The following table gives the surface energy and mean nearest-neighbour distance of 12 films that contain scandium. The values are results of PET-OMAD-S calculations carried out in UPET.

| crystal | crystal structure | film | surface energy (J/m²) | mean nearest-neighbour distance (Å) |
|---|---|---|---|---|
| ScBN2(001) | C2/m | 9.8 Å | 0.28 | 1.692 |
| Sc2CuGeN4(11-20) | P-6m2 | 6.8 Å | 0.77 | 1.903 |
| Sc5AlN6(100) | C2/m | 20.1 Å | 1.22 | 2.155 |
| LiSc2Pt(110) | Heusler | 9.2 Å | 1.27 | 2.724 |
| ScPdSb(110) | half-Heusler | 8.9 Å | 1.31 | 2.644 |
| MgSc2N(10-10) | P6_3/mmc | 8.3 Å | 1.34 | 2.377 |
| ScSi(001) | Cmcm | 7.3 Å | 1.56 | 2.547 |
| ScVNO(11-20) | R3m | 4.5 Å | 2.01 | 1.984 |
| ScGaN2(11-20) | R-3m | 9.3 Å | 2.19 | 2.031 |
| Sc2Al2InN5(110) | C2/m | 8.8 Å | 2.29 | 1.977 |
| Sc3In2N5(100) | C2/m | 14.0 Å | 2.85 | 2.141 |
| ScNbC2(11-20) | R-3m | 4.8 Å | 3.35 | 2.157 |

The surface energy ranges from 0.28 J/m² for ScBN2(001) to 3.35 J/m² for ScNbC2(11-20). The mean nearest-neighbour distance and the surface energy show no evident connection here.